We consider 12 crystals that contain oxygen. Their effective hole mass and minimum direct gap were computed in GPAW at the WC level and are listed below. A prior relaxation with PBEsol provided the crystal structures.

| crystal | structure | hole mass (mₑ) | minimum direct gap (eV) |
|---|---|---|---|
| Si2N2O | Cmc2_1 | 2.322 | 5.009 |
| ZrO2 | Pca2_1 | 1.931 | 3.961 |
| Mg2SiGeO6 | Cc | 2.296 | 3.403 |
| Li4Ti2SiSnO10 | P-4m2 | 1.589 | 3.371 |
| SrCaO2 | P-6m2 | 0.798 | 3.305 |
| MgTa2O6 | P4_2/mnm | 1.966 | 2.937 |
| LuTaO4 | I-4m2 | 2.550 | 2.899 |
| TiO2 | Pbcn | 1.477 | 2.702 |
| HfTi3O8 | Cmmm | 2.517 | 2.101 |
| HfSiGeSnO8 | Imm2 | 1.529 | 1.956 |
| SiGeSn2O8 | Cmmm | 1.377 | 1.399 |
| BiFeO3 | R3c | 2.746 | 0.796 |

Among these crystals, the effective hole mass of BiFeO3 is largest, namely 2.746 mₑ. That of SrCaO2 is smallest, namely 0.798 mₑ. Knowing the effective hole mass of a crystal in this table does not tell us much about its minimum direct gap. Consider the 3 crystals that contain tin. Their mean effective hole mass is 1.498 mₑ. The remaining crystals average 2.067 mₑ.